Crystals of the CsCl type: calculated Young's modulus and lattice parameter a

Here we compare 7 crystals of the CsCl type in terms of their Young's modulus and lattice parameter a. The values were computed with PET-MAD-S 1.6, using UPET.

```json
[
  {"crystal": "LaMg", "Young's modulus (GPa)": 42.1, "a (Å)": 3.9823},
  {"crystal": "ScCd", "Young's modulus (GPa)": 89.6, "a (Å)": 3.5324},
  {"crystal": "YCu", "Young's modulus (GPa)": 85.1, "a (Å)": 3.4641},
  {"crystal": "ZrNi", "Young's modulus (GPa)": 51.4, "a (Å)": 3.1948},
  {"crystal": "MgRh", "Young's modulus (GPa)": 172.8, "a (Å)": 3.0868},
  {"crystal": "TiRu", "Young's modulus (GPa)": 256.1, "a (Å)": 3.0735},
  {"crystal": "GaRu", "Young's modulus (GPa)": 202.9, "a (Å)": 2.9982}
]
```

In this set, no crystal exceeds TiRu in Young's modulus (256.1 GPa), and none falls below LaMg (42.1 GPa). Crystals with a larger lattice parameter a mostly show a lower Young's modulus, even if a few do not follow this pattern. The tendency breaks down for ScCd and ZrNi: ScCd has the larger lattice parameter a of the two (3.5324 Å against 3.1948 Å), yet its Young's modulus (89.6 GPa) is higher than that of ZrNi (51.4 GPa).